# Table of crystals of two elements with densities of states near the Fermi level

We calculated the densities of states near the Fermi level of 9 crystals of two elements. The method was PBEsol+SOC. The calculations ran in Elk 10.4.9. The structures used here come from an earlier relaxation with r2SCAN. Unlike the other values, the mean atomic mass is fixed by the formula.

| crystal | structure | DOS within 0.2 eV of the Fermi level (states/eV per atom) | mean atomic mass (u) |
|---|---|---|---|
| LuN | rock salt | 0.04 | 94.49 |
| NbC | rock salt | 0.37 | 52.46 |
| MgAl | P4/mmm | 0.40 | 25.64 |
| GaBi | rock salt | 0.45 | 139.35 |
| Cu2C | antifluorite | 0.50 | 46.37 |
| GaSb | rock salt | 0.51 | 95.74 |
| GaAs | rock salt | 0.51 | 72.32 |
| GaP | rock salt | 0.53 | 50.35 |
| InAs | rock salt | 0.57 | 94.87 |

InAs has the highest density of states near the Fermi level, with 0.57 states/eV per atom. LuN has the lowest, with 0.04 states/eV per atom. The density of states near the Fermi level does not tell us much about the mean atomic mass here.